**Crystals of two elements: volume per atom and formation energy**

Each of the 11 crystals of two elements below appears with its volume per atom and formation energy, computed with MACE-MPA-0 in MACE.

```
crystal              volume per atom (Å³)  formation energy (eV/atom)
Si2C3 (R3m)                           9.8                        0.22
CaAl2 (cubic Laves)                  21.2                       -0.34
WMo4 (Fmmm)                          15.7                        0.00
ZrAu (P4/nmm)                        19.9                       -0.51
Cd3P2 (Pn-3m)                        24.7                        0.13
MgAl5 (P2/m)                         17.3                        0.01
Cu5Pt (P-3m1)                        12.9                       -0.04
Hf3Ti (P4/mmm)                       21.0                        0.08
LiSc (P4/nmm)                        22.3                        0.07
ReB (I4_1/amd)                       10.1                       -0.10
Ge3N4 (P6_3/m)                       12.7                       -0.11
```

In this set of crystals, the volume per atom does not follow the formation energy in any clear way. Among these crystals, the highest formation energy belongs to Si2C3, at 0.22 eV/atom, and the lowest to ZrAu, at -0.51 eV/atom.